## Crystals that contain germanium: minimum optical phonon frequency and Young's modulus

Using UPET with PET-OMat-S, the minimum optical phonon frequency and Young's modulus were calculated for 12 crystals that contain germanium, and the results are collected below.

| crystal | min. optical phonon at Γ (cm⁻¹) | Young's modulus (GPa) |
|---|---|---|
| Ge5Pb (C2/m) | 13.09 | 66.64 |
| Ge2SnPb3C2 (P3m1) | 32.03 | 64.11 |
| YCrGe3 (P6_3/mmc) | 34.31 | 41.89 |
| VGeSnC (P-4m2) | 34.36 | 48.93 |
| Si5GePb2 (Cmm2) | 39.23 | 76.85 |
| CuPtGe2 (Pnnm) | 46.83 | 92.32 |
| Sr2Cu2SiGe (Pmm2) | 86.84 | 62.52 |
| NiIrGe2 (Pmc2_1) | 86.84 | 162.45 |
| Ti2W2Si3Ge (Pmm2) | 97.97 | 191.27 |
| TiWGe (P-62m) | 98.33 | 189.79 |
| TiNbSi3Ge (C222) | 116.50 | 263.11 |
| W2Si3Ge (P2/m) | 123.34 | 354.75 |

Crystals with a higher minimum optical phonon frequency tend to have a higher Young's modulus as well. The tendency does not hold for VGeSnC and Ge5Pb. Although VGeSnC has a higher minimum optical phonon frequency (34.36 cm⁻¹, against 13.09 cm⁻¹ for Ge5Pb), its Young's modulus of 48.93 GPa is lower than the 66.64 GPa of Ge5Pb.